**Single layers: electron affinity and band gap**

Using VASP with PBE+D3(BJ), we computed the electron affinity and band gap of 8 single layers. The table gives the values. We did not relax the structures again. They had been relaxed earlier with PBE.

| crystal | electron affinity (eV) | band gap (eV) |
|---|---|---|
| GeSn2Se6 | 5.47 | 0.400 |
| Bi2Te2O | 4.52 | 0.523 |
| Ga2In2Te2SeS | 4.32 | 1.221 |
| In4Te2SeS | 4.40 | 1.251 |
| SiAs | 3.70 | 1.710 |
| Si3AsP2 | 3.93 | 1.729 |
| SiP | 3.93 | 1.903 |
| Al2SeS | 3.95 | 2.023 |

In most cases, the crystals with the larger electron affinity showed the smaller band gap. An exception to this was found in Al2SeS compared with SiAs: 3.95 eV against 3.70 eV for the electron affinity, which is larger for Al2SeS, but 2.023 eV against 1.710 eV for the band gap, which is larger for Al2SeS.

The band gap was largest for Al2SeS (2.023 eV) and smallest for GeSn2Se6 (0.400 eV). Averaged over the 3 crystals that contain silicon, the band gap was 1.781 eV. For the remaining crystals the mean was 1.084 eV.